## Calculated product of resistivity and mean free path and basal-plane Drude plasma energy of crystals that contain silicon

For 12 crystals that contain silicon, product of resistivity and mean free path and basal-plane Drude plasma energy were calculated with PBEsol in VASP 6.6.1 and are tabulated below. The mean atomic mass is taken from the formula rather than computed.

```
crystal    structure  resistivity × mean free path (×10⁻¹⁶ Ω m²)  basal-plane Drude plasma energy (eV)  mean atomic mass (u)
Pt2Si3         P-3m1                                         9.2                                 7.210                    95
Pd2SiGe       P4/mmm                                         8.3                                 6.714                    78
TaSiB2          R-3m                                         7.3                                 6.409                    58
TaNbSi          P3m1                                        12.6                                 5.293                   101
Co2SiGe       P4/mmm                                        10.1                                 5.070                    55
YNi2SiB2      I4/mmm                                        12.8                                 4.789                    43
TiTaNbSi3       I4mm                                        10.4                                 4.747                    68
NiPtSi2         P4mm                                        16.6                                 4.483                    77
TaWSi4        P4/mmm                                        22.6                                 4.447                    80
TaSiC2           R3m                                        14.7                                 3.842                    58
LaRuSi3         I4mm                                        16.7                                 3.821                    65
ZrVSi2        P4/mmm                                        13.4                                 3.385                    50
```

A higher basal-plane Drude plasma energy mostly goes with a smaller product of resistivity and mean free path. One case against the tendency is TaWSi4 versus ZrVSi2: basal-plane Drude plasma energy 4.447 eV against 3.385 eV, but product of resistivity and mean free path 22.6 ×10⁻¹⁶ Ω m² against 13.4 ×10⁻¹⁶ Ω m², so the product of resistivity and mean free path of TaWSi4 is larger. The highest basal-plane Drude plasma energy belongs to Pt2Si3 (7.210 eV), the lowest to ZrVSi2 (3.385 eV).